For 6 crystals of four elements, the volume per atom and formation energy were calculated with PBEsol using VASP 6.6.1. The results are collected in the following table. These calculations do not establish that each of the crystals can be prepared, and some have so far been described only on paper.

```
crystal,structure,volume per atom (Å³),formation energy (eV/atom)
CaHfCd4Sb4,P2/m,26.2,-0.19
Al5GaSb2P4,Cm,23.0,-0.34
Ta2VMoC4,R-3m,10.3,-0.43
MnAl2Pt4Ir,R-3m,14.5,-0.48
Zr2AuPO6,P4/mmm,13.0,-1.62
Ti2GaAgO6,P4/mmm,11.1,-1.88
```

Of all crystals listed, CaHfCd4Sb4 shows the highest formation energy (−0.19 eV/atom). At the other end of the range stands Ti2GaAgO6, with −1.88 eV/atom. Ordering the crystals by volume per atom shows that the formation energy mostly follows. Those with a larger volume per atom usually have a higher formation energy. The trend does not hold for all pairs. The volume per atom of Zr2AuPO6 is larger than that of Ta2VMoC4 (13.0 Å³ against 10.3 Å³), but its formation energy is lower (−1.62 eV/atom against −0.43 eV/atom).